### Calculated ionisation energy, electron affinity and minimum direct gap of films that contain silver

Using GPAW, PBE0@PBE calculations were carried out for 6 films that contain silver. The table holds their calculated ionisation energy, electron affinity and minimum direct gap. All structures were taken from prior relaxations with r2SCAN.

\begin{tabular}{lrrrrr}
\hline
crystal & crystal structure & film & ionisation energy (eV) & electron affinity (eV) & minimum direct gap (eV) \\
\hline
AgReO4(001) & I4\_1/a & 11.6 Å & 8.9 & 4.4 & 4.7 \\
AgCl(001) & rock salt & 21.8 Å & 7.0 & 3.8 & 4.6 \\
Ag3PS4(100) & Pmn2\_1 & 11.3 Å & 6.8 & 3.2 & 3.6 \\
AgGaS2(110) & I-42d & 12.0 Å & 7.2 & 3.7 & 3.5 \\
TlAgSe(010) & Pnma & 11.5 Å & 5.6 & 3.4 & 2.2 \\
BaAgAs(11-20) & P6\_3/mmc & 9.0 Å & 4.1 & 2.5 & 1.6 \\
\hline
\end{tabular}

A larger electron affinity tended to go with a higher ionisation energy. An exception appeared between AgCl(001) and AgGaS2(110). The electron affinity was 3.8 eV for AgCl(001) and 3.7 eV for AgGaS2(110), but the ionisation energy was 7.0 eV and 7.2 eV, so the ionisation energy of AgCl(001) was lower.